### Density, longitudinal speed of sound and elastic constant C33 for crystals that contain tellurium

Calculations with PET-OMat-S in UPET 0.3.1 gave the density, longitudinal speed of sound and elastic constant C33 shown here. The set covers 14 crystals that contain tellurium.

```
crystal             density (g/cm³)  longitudinal speed of sound (km/s)  C33 (GPa)
Mg5Hg2TeS6 (R3m)               3.90                               4.299      83.64
LiInTe2 (I-42d)                4.58                               2.740      34.06
Zn5TeSeS3 (R3m)                4.62                               4.521     113.12
Mg2HgTe3 (I-4m2)               4.96                               3.162      41.17
Sn4Te3S5 (R3m)                 4.98                               3.334      55.78
LiNbTeO6 (R3)                  5.03                               6.796     241.24
Ge2TeS (P4/mmm)                5.27                               4.185     137.58
MnCd4Te4Se (R3m)               5.32                               3.213      62.28
GeSnTeS (R3m)                  5.37                               3.147      30.13
Ag2HgSiTe4 (I-42m)             6.09                               3.037      48.98
GeSn4Te5 (R-3m)                6.22                               3.320      56.31
ZnHgTeS (P3m1)                 6.27                               3.286      88.94
TaTe4 (P4/mcc)                 7.66                               2.421     111.77
Hf6FeTeS (P-6)                12.33                               3.918     199.02
```

Of all entries, LiNbTeO6 shows the highest longitudinal speed of sound, 6.796 km/s. At the other end is TaTe4, with 2.421 km/s. A higher elastic constant C33 usually goes with a higher longitudinal speed of sound in this table. Not all pairs follow the trend. TaTe4 has a higher elastic constant C33 than Sn4Te3S5 (111.77 GPa vs. 55.78 GPa). Its longitudinal speed of sound is lower, though: 2.421 km/s vs. 3.334 km/s. The elastic constant C33 hardly separates Zn5TeSeS3 (113.12 GPa) from TaTe4 (111.77 GPa). The longitudinal speed of sound does, at 4.521 km/s and 2.421 km/s.